What follows is a table of distance to the site's neighbours, change in volume per atom and substitution energy for 12 carbon-doped crystals, computed with MACE at the MACE-MPA-0 level.

| crystal | crystal structure | defect | mean distance to neighbours (Å) | change in volume (%) | substitution energy (eV) |
|---|---|---|---|---|---|
| MgSiN2 | P3m1 | C-doped, cell of 36 atoms | 1.9124 | 0.6 | 1.7 |
| AlGa4N5 | I-4 | C-doped, cell of 30 atoms | 1.9591 | 0.6 | 2.6 |
| GaN | Cmc2_1 | C-doped, +1.5% biaxial strain in the (11-20) plane, cell of 32 atoms | 1.9724 | 0.3 | 2.6 |
| ScAlGa4N6 | Cm | C-doped, cell of 36 atoms | 1.9930 | 0.7 | 3.4 |
| SiGe | R-3m | C-doped, −1% biaxial strain in the (0001) plane, cell of 28 atoms | 2.0337 | -2.4 | 1.6 |
| Ga2PN | R3m | C-doped, cell of 28 atoms | 2.0397 | -0.3 | 1.4 |
| GaP | wurtzite | C-doped, cell of 36 atoms | 2.0511 | -2.3 | 2.3 |
| AlGa5P3N3 | P3m1 | C-doped, cell of 36 atoms | 2.0965 | -0.2 | 2.1 |
| Hf3Pb3N8 | Imm2 | C-doped, cell of 28 atoms | 2.2847 | 0.5 | 2.9 |
| ScAl2GaAs4 | I4/mmm | C-doped, cell of 32 atoms | 2.2868 | -2.0 | 1.8 |
| ZrN | NiAs type | C-doped, cell of 36 atoms | 2.3313 | 0.3 | 1.7 |
| YScN2 | P4/mmm | C-doped, cell of 32 atoms | 2.3970 | 0.8 | 3.2 |

The substitution energies and changes in volume per atom in the table broadly rise together, so that a crystal with a higher substitution energy usually also has a larger change in volume per atom. One departure from this trend is C-doped GaP: its substitution energy of 2.3 eV is higher than that of C-doped MgSiN2 (1.7 eV), yet its change in volume per atom, -2.3 %, is smaller than the 0.6 % of C-doped MgSiN2. Taken together, the 9 crystals in the table that contain nitrogen reach a mean change in volume per atom of 0.4 %, while the others average -2.2 %. The change in volume per atom is largest for C-doped YScN2, with 0.8 %, and smallest for C-doped SiGe, with -2.4 %.

Every defect is treated as neutral, and its energy is given for the exchange of atoms with the pure elements.